**Densities of states near the Fermi level of crystals that contain gallium**

Below are densities of states near the Fermi level for 8 crystals that contain gallium. The values were computed with optB88-vdW, using SIESTA 5.4.2. Before these calculations, all structures had been relaxed with PBE. The mean atomic mass is not a calculated result. It follows from the formula.

| crystal | mean atomic mass (u) | DOS within 0.2 eV of the Fermi level (states/eV per atom) |
|---|---|---|
| BaCaGa4P4 (P-3m1) | 58.02 | 0.043 |
| Ga4InSb4As (R3m) | 95.57 | 0.050 |
| GaC6 (P6/mmm) | 20.26 | 0.275 |
| GaAu (Pnma) | 133.35 | 0.286 |
| YGa2 (P6/mmm) | 76.12 | 0.412 |
| YGa2Pt2 (I4/mmm) | 123.70 | 0.538 |
| AlGaCoRu (P4mm) | 64.18 | 0.595 |
| Cr2GaCo (Heusler) | 58.16 | 1.145 |

Density of states near the Fermi level ranges from 0.043 states/eV per atom for BaCaGa4P4 to 1.145 states/eV per atom for Cr2GaCo. For these crystals, density of states near the Fermi level and mean atomic mass are not related in any evident way.